Here are Poisson's ratio, shear modulus, bulk modulus and formation energy for 11 crystals of space group Cmcm. None of these are measured. They were calculated with PBEsol in VASP.

| crystal | Poisson's ratio | shear modulus (GPa) | bulk modulus (GPa) | formation energy (eV/atom) |
|---|---|---|---|---|
| BaSr2O3 | 0.294 | 40.50 | 84.8 | -2.70 |
| K2AuP | 0.300 | 11.56 | 25.1 | -0.47 |
| Li4SiO4 | 0.254 | 55.84 | 95.0 | -2.44 |
| SrPd | 0.295 | 20.69 | 43.6 | -0.54 |
| InSb | 0.301 | 21.55 | 46.9 | -0.02 |
| ZrSi2 | 0.197 | 102.98 | 135.4 | -0.76 |
| K2AgP | 0.283 | 12.78 | 25.2 | -0.34 |
| K2CuP | 0.295 | 12.05 | 25.3 | -0.32 |
| MgVO3 | 0.366 | 34.66 | 117.5 | -2.61 |
| BaPd | 0.315 | 14.92 | 35.4 | -0.51 |
| WO3 | 0.317 | 74.19 | 177.5 | -2.21 |

There is no clear link between shear modulus and Poisson's ratio in these data. Now a series with one element going down a group: K2CuP 0.295, K2AgP 0.283, K2AuP 0.300. The Poisson's ratio does not change in one direction. The Poisson's ratio ranges from 0.197 for ZrSi2 to 0.366 for MgVO3.